Calculations with SCAN in GPAW provided the minimum direct gap and electron affinity of the 6 films with (001) faces that contain oxygen in the table. Structural relaxation was carried out beforehand with PBEsol.

<table>
<tr><th>crystal</th><th>crystal structure</th><th>film</th><th>minimum direct gap (eV)</th><th>electron affinity (eV)</th></tr>
<tr><td>Ti3S2O4(001)</td><td>–</td><td>7 Å, S at the surface</td><td>1.342</td><td>5.817</td></tr>
<tr><td>Ti3Se2O4(001)</td><td>–</td><td>7 Å, Se at the surface</td><td>0.843</td><td>5.570</td></tr>
<tr><td>Zr3Se2O4(001)</td><td>–</td><td>8 Å, Se at the surface</td><td>1.289</td><td>5.065</td></tr>
<tr><td>TiO2(001)</td><td>–</td><td>7 Å, O at the surface</td><td>2.291</td><td>4.549</td></tr>
<tr><td>ZrO2(001)</td><td>–</td><td>8 Å, O at the surface</td><td>4.284</td><td>3.173</td></tr>
<tr><td>Y2O3(001)</td><td>P-42_1c</td><td>11.7 Å</td><td>2.982</td><td>1.400</td></tr>
</table>

For most pairs of crystals in the table, the one with the larger minimum direct gap has the smaller electron affinity. Although the minimum direct gap of Ti3S2O4(001) (1.342 eV) is larger than that of Ti3Se2O4(001) (0.843 eV), the electron affinity of Ti3S2O4(001) (5.817 eV) is larger than that of Ti3Se2O4(001) (5.570 eV). Of the crystals in the table, Ti3S2O4(001) has the largest electron affinity (5.817 eV) and Y2O3(001) the smallest electron affinity (1.400 eV). For the 3 crystals that contain titanium, the mean electron affinity is 5.312 eV. For the remaining crystals it is 3.213 eV.